Results for zinc-doped crystals that contain phosphorus: change in volume per atom and distance to the site's neighbours

The table lists 9 zinc-doped crystals that contain phosphorus with their change in volume per atom and distance to the site's neighbours. We calculated these values with PBE, using VASP.

| crystal | crystal structure | defect | change in volume (%) | mean distance to neighbours (Å) |
|---|---|---|---|---|
| Al3PN2 | P3m1 | Zn-doped, cell of 36 atoms | 0.256 | 2.1374 |
| AlB2P3 | P3m1 | Zn-doped, cell of 24 atoms | -1.573 | 2.2797 |
| GaBP2 | R3m | Zn-doped, +1% biaxial strain in the (0001) plane, cell of 28 atoms | 0.443 | 2.2902 |
| Ga2BP3 | Pm | Zn-doped, cell of 24 atoms | -0.747 | 2.3052 |
| In6SbP5 | Pm | Zn-doped, cell of 24 atoms | -2.550 | 2.4422 |
| Al2AsP | R3m | Zn-doped, cell of 32 atoms | -0.143 | 2.4475 |
| GaIn5As4P2 | Cm | Zn-doped, cell of 24 atoms | -2.532 | 2.4570 |
| Li3PSe4 | I-42m | Zn-doped, cell of 32 atoms | 0.182 | 2.4915 |
| AlGaSbP | R3m | Zn-doped, cell of 28 atoms | -0.707 | 2.5239 |

The distance to the site's neighbours and the change in volume per atom show no clear relation in this table. The distance to the site's neighbours barely separates Zn-doped AlB2P3 (2.2797 Å) from Zn-doped GaBP2 (2.2902 Å). The change in volume per atom does, with -1.573 % against 0.443 %.